On the elastic constant C12, elastic constant C11, minimum optical phonon frequency and elastic constant C33 of crystals of two elements

The following table gathers calculated elastic constant C12, elastic constant C11, minimum optical phonon frequency and elastic constant C33 for 10 crystals of two elements. The calculations were performed in MACE at the MACE-MPA-0 level.

| crystal | C12 (GPa) | C11 (GPa) | min. optical phonon at Γ (cm⁻¹) | C33 (GPa) |
|---|---|---|---|---|
| TaN (WC type) | 299 | 680 | 420.7 | 741 |
| ThAl2 (P6/mmm) | 53 | 202 | 142.6 | 87 |
| TiCu (WC type) | 154 | 129 | 116.5 | 188 |
| Si3Ge (P3m1) | 55 | 150 | 116.0 | 189 |
| Co2Ni (CdI2 type) | 135 | 369 | 113.4 | 378 |
| Ni2Ir7 (P-31m) | 249 | 635 | 87.0 | 584 |
| BaLi5 (P6/mmm) | 7 | 20 | 77.5 | 20 |
| Li9Si4 (P6_3/mmc) | 29 | 82 | 51.3 | 118 |
| Ga3Ag2 (P-3m1) | 55 | 67 | 45.2 | 74 |
| Cd7Sb (P4/mmm) | 36 | 55 | −25.5 | 56 |

On the whole, crystals with a higher elastic constant C12 also have a higher elastic constant C33, though the tendency is not without exceptions. Compare Ga3Ag2 with Li9Si4: the elastic constant C12 is higher for Ga3Ag2 (55 GPa, against 29 GPa), whereas the elastic constant C33 is lower (74 GPa, against 118 GPa). No crystal in the table exceeds TaN in elastic constant C12 (299 GPa), and none falls below BaLi5 (7 GPa). A negative figure among the phonon frequencies tabulated here should be understood as an imaginary frequency, from which it follows that the structure is not stable in this form.